VASP 6.6.1 calculations with r2SCAN+D3(BJ) supplied the effective electron mass and mean nearest-neighbour distance of the 12 sheets that contain selenium tabulated below.

```
crystal	form	electron mass (mₑ)	mean nearest-neighbour distance (Å)
Sb4Te5Se	2 layers	0.1	3.00
SiSeS	single layer	0.3	2.37
ZrSeS	single layer	0.5	2.61
WMoSeS3	2 layers	0.4	2.42
Bi2Se3	2 layers	0.1	2.90
WSeS	2 layers	0.3	2.45
GaInSe2	3 layers	0.2	2.56
NbSeSBr2	2 layers	1.0	2.46
Ga3InSe4	single layer	0.2	2.48
In4TeSeS2	single layer	0.2	2.58
In2TeSe	2 layers	0.2	2.74
InSe	3 layers	0.2	2.64
```

In most cases, a crystal whose effective electron mass is larger has a smaller mean nearest-neighbour distance. Against the trend, ZrSeS combines a larger effective electron mass than Ga3InSe4 (0.5 mₑ versus 0.2 mₑ) with a larger mean nearest-neighbour distance (2.61 Å versus 2.48 Å). Sb4Te5Se shows the largest mean nearest-neighbour distance in the table (3.00 Å), while SiSeS shows the smallest (2.37 Å).